### Computed shortest interatomic distance, band gap and volume per atom of crystals that contain bismuth

Below are 8 crystals that contain bismuth. Their shortest interatomic distance, band gap and volume per atom come from PBEsol calculations carried out in the unnamed plane-wave code.

```
crystal,shortest distance (Å),band gap (eV),volume per atom (Å³)
BiVO4 (I4_1/a),1.72,2.1,12.6
Ba2TaBiO6 (R-3),1.99,2.5,15.5
NiBi (NiAs type),2.58,0.0,18.9
BiRh (NiAs type),2.76,0.0,20.6
BiAu2 (cubic Laves),2.81,0.0,20.9
Bi2Pt (Pa-3),2.78,0.0,25.3
ScBi (rock salt),2.97,0.0,26.2
Bi2Se3 (tetradymite),2.83,0.0,26.6
```

Of all entries, ScBi has the largest shortest interatomic distance (2.97 Å) and BiVO4 has the smallest (1.72 Å). A larger volume per atom tends to go with a larger shortest interatomic distance in this table. For Bi2Pt and BiAu2, the volume per atom is 25.3 Å³ and 20.9 Å³, and the shortest interatomic distance is 2.78 Å and 2.81 Å. Here the crystal with the larger volume per atom has the smaller shortest interatomic distance, against the tendency.